A table of bulk modulus and Debye temperature for crystals of two elements

Below are 12 crystals of two elements. For each one the table gives the bulk modulus and Debye temperature, as calculated with optB86b-vdW in VASP.

```
crystal               bulk modulus (GPa)  elastic Debye temperature (K)
SiC (zinc blende)                 214.74                        1142.90
VC (rock salt)                    316.20                         975.77
YN (rock salt)                    167.79                         625.46
HfN (rock salt)                   283.12                         503.84
AlRh7 (Fm-3m)                     258.90                         493.21
Al2Cu (antifluorite)               97.58                         487.46
YP (rock salt)                     89.97                         436.71
Al2Ru (antifluorite)              130.57                         368.26
Rh2As (antifluorite)              204.40                         364.17
PbS (rock salt)                    59.79                         231.16
PtSn2 (fluorite)                   99.05                         179.75
ThBi (CsCl type)                   79.60                         169.78
```

The table spans Debye temperature values from 169.78 K for ThBi up to 1142.90 K for SiC. On the whole, bulk modulus and Debye temperature go together here: where the bulk modulus is higher, the Debye temperature is usually higher too. Exceptions exist. For Rh2As, the bulk modulus is 204.40 GPa and the Debye temperature 364.17 K, for Al2Cu they are 97.58 GPa and 487.46 K, so the bulk modulus of Rh2As is higher while its Debye temperature is lower.